Using UPET 0.3.1, the substitution energy and change in volume per atom of 17 point defects in crystals that contain rhodium were calculated with PET-OMat-S. The results are set out in the table below.

| crystal | crystal structure | defect | substitution energy (eV) | change in volume (%) |
|---|---|---|---|---|
| BaRh2As2 | I4/mmm | P-doped, cell of 25 atoms | -0.44 | -0.72 |
| CuRh2Si | Heusler | Mn-doped, cell of 32 atoms | -0.21 | 0.52 |
| Li2GaRh | F-43m | Au-doped, cell of 32 atoms | -0.13 | 1.57 |
| Rh | fcc | Ir-doped, cell of 27 atoms | -0.09 | 0.11 |
| Pt3Rh | P4/mmm | Pd-doped, +2.4% biaxial strain in the (001) plane, cell of 32 atoms | 0.01 | -0.09 |
| RhBO3 | R-3c | Ru-doped, cell of 40 atoms | 0.04 | 0.20 |
| TiCo3Rh3Mo | P4mm | Ru-doped, cell of 32 atoms | 0.11 | 0.92 |
| MnRhSb | half-Heusler | Si-doped, cell of 24 atoms | 0.14 | -2.07 |
| Cr3Rh | Pm-3n | Ni-doped, cell of 32 atoms | 0.17 | -1.07 |
| RhMo | R-3m | Ni-doped, −1% biaxial strain in the (0001) plane, cell of 32 atoms | 0.36 | -0.26 |
| VRh | P4/mmm | Ni-doped, cell of 32 atoms | 0.39 | -0.77 |
| LiRh2As | Heusler | Pt-doped, cell of 32 atoms | 0.61 | 0.87 |
| Al4CuRh | I422 | Ni-doped, cell of 24 atoms | 0.86 | -1.63 |
| Li4RhH4 | I4/m | Ni-doped, cell of 36 atoms | 1.10 | -1.92 |
| Zr2AlRh4Pb | R-3m | Nb-doped, cell of 32 atoms | 1.23 | -0.27 |
| Al3Rh2Ru | P4/mmm | In-doped, cell of 24 atoms | 1.92 | 2.32 |
| RhSi | P2_13 | Sb-doped, cell of 32 atoms | 1.99 | 2.51 |

The substitution energy and the change in volume per atom of these crystals do not appear to be related in any clear way. The 3 crystals that contain aluminium have a mean substitution energy of 1.34 eV, the others one of 0.29 eV.